Each of the 7 point defects in crystals that contain tellurium in the table was calculated with rev-vdW-DF2 in CP2K, and the columns give the resulting outward shift of the neighbours and maximum shift of a host atom.

```
crystal,crystal structure,defect,mean outward shift of neighbours (Å),max. shift of a host atom (Å)
TaWTe4,P-6m2,"Ta-on-W antisite, cell of 24 atoms",0.03,0.031
Ge2TeS,R3m,"S vacancy, cell of 27 atoms",-0.02,0.083
Ge2Sb2Te5,P-3m1,"Ge-on-Sb antisite, cell of 36 atoms",-0.05,0.292
LiSbTe2,P-3m1,"Sb-on-Te antisite, cell of 36 atoms",-0.05,0.141
W3MoTe4Se4,Pm,"Te vacancy (site 1 of 4), cell of 23 atoms",-0.07,0.138
Ge2PbTe2Se,P3m1,"Se-on-Te antisite (6-fold site), cell of 24 atoms",-0.08,0.151
Sn2TeSe2S,Pm,"Sn vacancy (next to 1 S, 3 Se and 2 Te), cell of 23 atoms",-0.16,1.149
```

Of all entries, the Ta-on-W antisite in TaWTe4 has the largest outward shift of the neighbours, 0.03 Å, and the Sn vacancy in Sn2TeSe2S the smallest, -0.16 Å. As a tendency, maximum shift of a host atom and outward shift of the neighbours move in opposite directions across these crystals. Compare the Ge-on-Sb antisite in Ge2Sb2Te5 and the Te vacancy in W3MoTe4Se4: the maximum shift of a host atom is 0.292 Å for the Ge-on-Sb antisite in Ge2Sb2Te5 and 0.138 Å for the Te vacancy in W3MoTe4Se4, yet the outward shift of the neighbours of the Ge-on-Sb antisite in Ge2Sb2Te5, -0.05 Å, is larger than that of the Te vacancy in W3MoTe4Se4, -0.07 Å. The 3 crystals that contain selenium have a mean outward shift of the neighbours of -0.10 Å, the others a mean of -0.02 Å.